## Computed Fermi velocity, density of states near the Fermi level, volume per atom and lattice parameter c across crystals with the hcp structure

For 11 crystals with the hcp structure I computed the Fermi velocity, density of states near the Fermi level, volume per atom and lattice parameter c with PBEsol in VASP, and the results are collected in the table below.

| crystal | mean Fermi velocity (×10⁵ m/s) | DOS within 0.2 eV of the Fermi level (states/eV per atom) | volume per atom (Å³) | c (Å) |
|---|---|---|---|---|
| Mn | 3.199 | 1.367 | 10.31 | 3.9633 |
| Cr | 3.248 | 1.548 | 11.46 | 4.3876 |
| V | 3.298 | 1.686 | 13.32 | 4.6337 |
| Au | 12.803 | 0.303 | 17.02 | 4.8115 |
| W | 5.219 | 0.996 | 16.06 | 4.8932 |
| Sn | 12.479 | 0.514 | 26.26 | 5.3328 |
| Tb | 0.757 | 6.474 | 29.06 | 5.5764 |
| Dy | 0.640 | 7.192 | 30.21 | 5.6609 |
| Ce | 2.616 | 2.696 | 23.41 | 5.6740 |
| Tm | 0.444 | 8.711 | 30.89 | 5.7600 |
| K | 7.901 | 0.745 | 70.95 | 7.7174 |

K has the largest volume per atom in the table at 70.95 Å³, while Mn has the smallest at 10.31 Å³. On the whole, a larger lattice parameter c goes along with a larger volume per atom in this set. One pair that goes against the trend is Ce and Tb. The lattice parameter c is 5.6740 Å for Ce and 5.5764 Å for Tb, while the volume per atom is 23.41 Å³ and 29.06 Å³, so the volume per atom of Ce is smaller despite its larger lattice parameter c.